**Calculated gap between filled and empty levels and defect formation energy, point defects in crystals that contain iodine**

For 9 point defects in crystals that contain iodine, the gap between filled and empty levels and defect formation energy were calculated with PBE+D3(BJ) in Quantum ESPRESSO 7.5 and collected in the table below.

```
crystal  crystal structure                                     defect  gap between filled and empty levels (eV)  defect formation energy (eV)
ZnI2O6                  P3  I vacancy (site 2 of 2), cell of 26 atoms                                     0.000                          7.17
CdHgI4               P-4m2               Cd vacancy, cell of 23 atoms                                     0.544                          2.96
PbI2                P6_3mc  I vacancy (site 1 of 4), cell of 35 atoms                                     0.054                          1.34
SbSI                  Pnma          I-on-S antisite, cell of 24 atoms                                     0.000                          1.15
BiSeI                 Pnma         I-on-Se antisite, cell of 24 atoms                                     0.000                          0.64
Sn2I3Br               P3m1         I-on-Br antisite, cell of 24 atoms                                     1.659                          0.29
SbI3                 P-31m          Li interstitial, cell of 25 atoms                                     0.000                         -1.08
LiAuI4              P2_1/c        Li-on-Au antisite, cell of 24 atoms                                     0.496                         -1.45
PI3                    R-3           F interstitial, cell of 33 atoms                                     0.340                         -1.95
```

No clear connection between the gap between filled and empty levels and the defect formation energy appeared in these data. All defects were treated as neutral. Their energies refer to atoms exchanged with the pure elements.